### Table: distance to the site's neighbours and change in volume per atom for point defects in crystals that contain sulfur

The table lists distance to the site's neighbours and change in volume per atom for 8 point defects in crystals that contain sulfur, calculated with PBEsol in GPAW.

\begin{tabular}{lrrrr}
\hline
crystal & crystal structure & defect & mean distance to neighbours (Å) & change in volume (\%) \\
\hline
CsLaS2 & R-3m & P-doped, cell of 28 atoms & 2.957 & 0.585 \\
Pb5SeS4 & Immm & 12.5\% P & 2.879 & -1.252 \\
SnSbPS6 & R3 & Pb-doped, cell of 36 atoms & 2.862 & 0.046 \\
Ge4Te3S & Pm & 16.7\% As & 2.822 & -4.129 \\
Al2CS & R3m & Cl-doped, cell of 28 atoms & 2.523 & 0.274 \\
Ga2TeS2 & I4\_1md & 6.25\% Zn & 2.412 & -0.399 \\
GeSeS & I2\_12\_12\_1 & Ga-doped, cell of 36 atoms & 2.359 & -1.496 \\
CoAsS & P2\_13 & 25\% P & 2.255 & 0.280 \\
\hline
\end{tabular}

The change in volume per atom and the distance to the site's neighbours show no clear relation here. The largest distance to the site's neighbours belongs to P-doped CsLaS2 (2.957 Å), the smallest to CoAsS with 25% P (2.255 Å).